Overview of the calculated mean nearest-neighbour distance and surface energy of films with (001) faces

Calculations with PBEsol in the unnamed plane-wave code were carried out for 11 films with (001) faces. The resulting mean nearest-neighbour distance and surface energy are summarized in the table.

```
crystal	crystal structure	film	mean nearest-neighbour distance (Å)	surface energy (J/m²)
Sn4S5(001)	I4/m	11.1 Å	2.63	0.25
HfSe2(001)	P2_1/c	6.5 Å	2.53	0.43
CaC2(001)	I4/mmm	9.5 Å	1.68	0.72
SrCoGe2O6(001)	C2/c	7.9 Å	1.84	0.83
Na2Be2O3(001)	P2_1/c	9.8 Å	1.78	0.85
Cu2AgSn(001)	Cmcm	4.4 Å	2.63	0.99
MgCu4P2(001)	P4_2/mnm	9.3 Å	2.31	1.11
BeAu(001)	P2_13	9.3 Å	2.38	1.35
PtSi(001)	Pnma	8.9 Å	2.40	1.73
V3Cu2(001)	I4/mmm	6.9 Å	2.54	2.39
Fe(001)	bcc	8.5 Å	2.41	3.13
```

The surface energy and the mean nearest-neighbour distance do not appear to be related in any systematic way here. The highest surface energy in the table is found for Fe(001) (3.13 J/m²), and the lowest surface energy for Sn4S5(001) (0.25 J/m²).